The values of ionisation energy, minimum direct gap, mean nearest-neighbour distance and electron affinity shown here for 13 films with (100) faces that contain oxygen were obtained from calculations with r2SCAN, run in VASP.

```
crystal         crystal structure    film  ionisation energy (eV)  minimum direct gap (eV)  mean nearest-neighbour distance (Å)  electron affinity (eV)
GeO2(100)                  rutile  11.1 Å                    8.80                     2.80                                 1.85                     6.0
TiGeO4(100)               P-42_1m   4.6 Å                    8.54                     3.57                                 1.81                     5.0
CdSeO4(100)                Pmn2_1  13.1 Å                    8.25                     3.01                                 1.75                     5.5
PbO2(100)                  rutile   7.5 Å                    7.84                     0.95                                 2.14                     7.1
HfSnO4(100)                P2_1/m  11.3 Å                    7.20                     2.74                                 1.99                     4.5
HfTiO4(100)                  Pmma   7.8 Å                    7.05                     3.25                                 1.92                     4.2
In2O3(100)                   C2/m  11.6 Å                    6.54                     1.24                                 2.09                     5.3
SrCaTi2O6(100)              I-42m   8.1 Å                    6.41                     2.84                                 1.99                     3.6
HfO2(100)                    C2/m  12.6 Å                    5.90                     4.20                                 1.97                     1.8
Sr2MgWO6(100)                I4/m  11.0 Å                    5.58                     2.17                                 2.01                     3.4
Hf2N2O(100)                  C2/m   4.4 Å                    5.02                     2.41                                 2.03                     3.1
ZnSn2O3(100)                 C2/m  13.3 Å                    4.77                     2.03                                 2.07                     2.9
RbO(100)                     Immm  10.4 Å                    2.13                     1.48                                 2.15                     0.7
```

- Of all the entries, PbO2(100) reaches the largest electron affinity and RbO(100) the smallest, with 7.1 eV and 0.7 eV respectively.
- As a rule, though not without exceptions, the ionisation energy is higher for crystals whose electron affinity is larger.
- A departure from this pattern is seen for PbO2(100) and TiGeO4(100). Their electron affinities are 7.1 eV and 5.0 eV, so PbO2(100) has the larger electron affinity, but the ionisation energies are 7.84 eV and 8.54 eV, so the ionisation energy of PbO2(100) is lower.